**Effective hole mass and lattice parameter a for a set of crystals of space group P3m1 that contain sulfur**

The table below gives the calculated effective hole mass and lattice parameter a of 8 crystals of space group P3m1 that contain sulfur, obtained with rev-vdW-DF2 in VASP 6.6.1. Note on the columns: the mean atomic mass is taken from the formula, not calculated.

| crystal | mean atomic mass (u) | hole mass (mₑ) | a (Å) |
|---|---|---|---|
| W4SeS7 | 86.6 | 0.9 | 3.1857 |
| W2Mo2Se7S | 95.4 | 1.2 | 3.2854 |
| WMoTe2S2 | 99.9 | 0.9 | 3.3473 |
| HfTiS4 | 59.1 | 0.3 | 3.5179 |
| Ga3InS4 | 56.5 | 0.4 | 3.6679 |
| ZrSn4Se2S8 | 65.4 | 0.6 | 3.7146 |
| ZrSnSe3S | 79.8 | 0.9 | 3.7821 |
| Zr2Sn2Se7S | 83.7 | 0.3 | 3.7985 |

Averaged over the 3 crystals that contain tungsten, the effective hole mass is 1.0 mₑ. For the others it is 0.5 mₑ. On the whole, the effective hole mass is larger where the mean atomic mass is higher. The tendency does not hold for Zr2Sn2Se7S against ZrSn4Se2S8: the mean atomic mass is higher for Zr2Sn2Se7S (83.7 u against 65.4 u), whereas its effective hole mass is smaller (0.3 mₑ against 0.6 mₑ).